## Comparing surface energy and work function among films that contain copper

Below, 11 films that contain copper are compared by their surface energy and work function, each calculated with PBEsol as implemented in GPAW 26.7.0.

| crystal | crystal structure | film | surface energy (J/m²) | work function (eV) |
|---|---|---|---|---|
| CuO(101) | P4_2/mmc | 7.6 Å | 0.78 | 5.5 |
| In8CuAu(010) | C222 | 11.9 Å | 0.54 | 4.1 |
| CuPt(11-20) | R-3m | 9.5 Å | 2.20 | 4.9 |
| Cu2As(100) | P4/nmm | 9.4 Å | 0.98 | 4.9 |
| Cu2Pt(100) | P2_1/m | 8.9 Å | 2.05 | 5.3 |
| CuAgAuSn(11-20) | P3m1 | 8.4 Å | 0.86 | 4.5 |
| AlCuAg(100) | C2/m | 19.7 Å | 1.25 | 4.6 |
| CuTe(110) | rock salt | 3.8 Å | 0.65 | 5.0 |
| CoCu4(100) | C2/m | 11.0 Å | 2.05 | 4.8 |
| TiCoCu2(110) | P4mm | 6.4 Å | 1.83 | 4.7 |
| ZnCuPt2(110) | Heusler | 8.5 Å | 1.78 | 5.2 |

- Of all entries, CuO(101) shows the largest work function, 5.5 eV, and In8CuAu(010) the smallest, 4.1 eV.
- Knowing the surface energy of a crystal here tells us little about its work function.
- Of the crystals in the table, 3 contain platinum. Their mean work function is 5.1 eV, against 4.8 eV for the others.